## Data memo: defect formation energy and maximum shift of a host atom of point defects in crystals that contain zinc

Calculations with PET-OMat-S+D3(BJ) in UPET gave the defect formation energy and maximum shift of a host atom shown below for 9 point defects in crystals that contain zinc.

```json
[
  {"crystal": "Mg3ZnS4", "crystal structure": "Pm-3m", "defect": "S vacancy (next to 6 Mg), cell of 31 atoms", "defect formation energy (eV)": 4.7, "max. shift of a host atom (Å)": 0.02},
  {"crystal": "Zn4Cd2Te3S3", "crystal structure": "Cm", "defect": "Te vacancy (site 1 of 3), cell of 35 atoms", "defect formation energy (eV)": 2.5, "max. shift of a host atom (Å)": 1.35},
  {"crystal": "MgZn2S3", "crystal structure": "R3m", "defect": "S vacancy (next to 1 Mg and 3 Zn), cell of 23 atoms", "defect formation energy (eV)": 4.1, "max. shift of a host atom (Å)": 0.55},
  {"crystal": "MgZn4Cd3O8", "crystal structure": "P3m1", "defect": "Mg-on-Zn antisite (site 2 of 2), cell of 32 atoms", "defect formation energy (eV)": -2.5, "max. shift of a host atom (Å)": 0.03},
  {"crystal": "ZnCd5S6", "crystal structure": "P3m1", "defect": "S vacancy (site 4 of 6), cell of 47 atoms", "defect formation energy (eV)": 3.3, "max. shift of a host atom (Å)": 0.88},
  {"crystal": "MgZn2O3", "crystal structure": "P6_3mc", "defect": "Zn-on-Mg antisite, cell of 48 atoms", "defect formation energy (eV)": 2.5, "max. shift of a host atom (Å)": 0.03},
  {"crystal": "Zn2TeSe", "crystal structure": "P-4m2", "defect": "Zn-on-Te antisite, cell of 32 atoms", "defect formation energy (eV)": 2.7, "max. shift of a host atom (Å)": 0.76},
  {"crystal": "Mg2ZnAsP", "crystal structure": "P3m1", "defect": "As-on-Zn antisite, cell of 30 atoms", "defect formation energy (eV)": 1.8, "max. shift of a host atom (Å)": 0.25},
  {"crystal": "Zn2CdHg3Te6", "crystal structure": "Cm", "defect": "Hg-on-Zn antisite (site 2 of 2), cell of 24 atoms", "defect formation energy (eV)": 0.6, "max. shift of a host atom (Å)": 0.18}
]
```

No clear relation between the defect formation energy and the maximum shift of a host atom is apparent in these data. The 5 crystals that contain magnesium have a mean maximum shift of a host atom of 0.18 Å. The others average 0.79 Å.

Defect energies are for neutral defects, with atoms exchanged with the pure elements.